Using Quantum ESPRESSO 7.5, we computed the densities of states near the Fermi level of 9 crystals that contain selenium at the PBE+D2 level. The results are listed in the table. The geometries underlying these results were relaxed with PBE+D3(BJ) in a preceding step. The column for the mean atomic mass contains values derived from the chemical formulae, not from the calculations.

```
crystal            mean atomic mass (u)  DOS within 0.2 eV of the Fermi level (states/eV per atom)
Zr2Te3Se (P3m1)                  107.37                                                       0.30
ZrTeSe (P-3m1)                    99.27                                                       0.25
VSbSe4 (P-6m2)                    81.43                                                       0.42
GeSe2 (CdI2 type)                 76.86                                                       0.29
ZrTiSe4 (P2/m)                    75.83                                                       0.21
VSe2 (CdI2 type)                  69.63                                                       0.64
TiSe2 (CdI2 type)                 68.60                                                       0.31
NbSeS (R3m)                       67.98                                                       0.88
Nb2SeO3 (P3m1)                    52.13                                                       1.01
```

Among the crystals considered, Nb2SeO3 has the highest density of states near the Fermi level (1.01 states/eV per atom), whereas ZrTiSe4 has the lowest density of states near the Fermi level (0.21 states/eV per atom). For the majority of entries, a crystal whose density of states near the Fermi level is higher than that of another has a lower mean atomic mass. Comparing Zr2Te3Se and ZrTiSe4 shows a deviation from this behaviour, since Zr2Te3Se combines a higher density of states near the Fermi level (0.30 states/eV per atom against 0.21 states/eV per atom) with a mean atomic mass that is higher (107.37 u against 75.83 u). A mean density of states near the Fermi level of 0.25 states/eV per atom is found for the 3 crystals that contain zirconium, and one of 0.59 states/eV per atom for all others.